Crystals of three elements and their density, elastic constant C12 and transverse speed of sound

Calculations with HSE06, carried out in the unnamed code, yielded the density, elastic constant C12 and transverse speed of sound of the 17 crystals of three elements shown in the table.

```json
[
  {"crystal": "BeCu3Te4", "structure": "P-43m", "density (g/cm³)": 6.045, "C12 (GPa)": 51, "transverse speed of sound (km/s)": 1.4},
  {"crystal": "La2CdCu", "structure": "P4/mmm", "density (g/cm³)": 6.814, "C12 (GPa)": 41, "transverse speed of sound (km/s)": 1.7},
  {"crystal": "MgCdTe2", "structure": "P-4m2", "density (g/cm³)": 4.712, "C12 (GPa)": 22, "transverse speed of sound (km/s)": 1.7},
  {"crystal": "CoPtF6", "structure": "R-3", "density (g/cm³)": 5.871, "C12 (GPa)": 1, "transverse speed of sound (km/s)": 2.1},
  {"crystal": "Y3Zn2Cu", "structure": "P4/mmm", "density (g/cm³)": 5.665, "C12 (GPa)": 47, "transverse speed of sound (km/s)": 2.5},
  {"crystal": "TiAlPt2", "structure": "P4/mmm", "density (g/cm³)": 13.187, "C12 (GPa)": 128, "transverse speed of sound (km/s)": 2.6},
  {"crystal": "TiPtGe", "structure": "half-Heusler", "density (g/cm³)": 10.053, "C12 (GPa)": 142, "transverse speed of sound (km/s)": 2.7},
  {"crystal": "VRuGe", "structure": "P-6m2", "density (g/cm³)": 9.060, "C12 (GPa)": 292, "transverse speed of sound (km/s)": 2.8},
  {"crystal": "NbWMo2", "structure": "F-43m", "density (g/cm³)": 12.155, "C12 (GPa)": 161, "transverse speed of sound (km/s)": 3.1},
  {"crystal": "Al2Ru3Mo3", "structure": "R32", "density (g/cm³)": 9.403, "C12 (GPa)": 194, "transverse speed of sound (km/s)": 3.3},
  {"crystal": "CdSnO3", "structure": "R3c", "density (g/cm³)": 7.510, "C12 (GPa)": 153, "transverse speed of sound (km/s)": 3.3},
  {"crystal": "HfTaAl4", "structure": "F-43m", "density (g/cm³)": 7.917, "C12 (GPa)": 67, "transverse speed of sound (km/s)": 3.5},
  {"crystal": "V2FeMo", "structure": "Heusler", "density (g/cm³)": 8.286, "C12 (GPa)": 126, "transverse speed of sound (km/s)": 3.9},
  {"crystal": "TaCrN", "structure": "P4/nmm", "density (g/cm³)": 12.552, "C12 (GPa)": 264, "transverse speed of sound (km/s)": 4.1},
  {"crystal": "TiAl5Co", "structure": "P4/mmm", "density (g/cm³)": 3.831, "C12 (GPa)": 51, "transverse speed of sound (km/s)": 4.6},
  {"crystal": "Sc4GaN5", "structure": "R-3m", "density (g/cm³)": 4.869, "C12 (GPa)": 128, "transverse speed of sound (km/s)": 5.4},
  {"crystal": "NbMoSi4", "structure": "P4/mmm", "density (g/cm³)": 6.016, "C12 (GPa)": 142, "transverse speed of sound (km/s)": 5.4}
]
```

The highest elastic constant C12 in the table is found for VRuGe (292 GPa), the lowest for CoPtF6 (1 GPa). As a rule, crystals whose density is higher also have a higher elastic constant C12. The tendency is not followed by La2CdCu and Sc4GaN5. Although the density of La2CdCu is higher (6.814 g/cm³ against 4.869 g/cm³), its elastic constant C12 is lower than that of Sc4GaN5 (41 GPa against 128 GPa). A mean elastic constant C12 of 46 GPa is found for the 3 crystals that contain copper. The others average 134 GPa.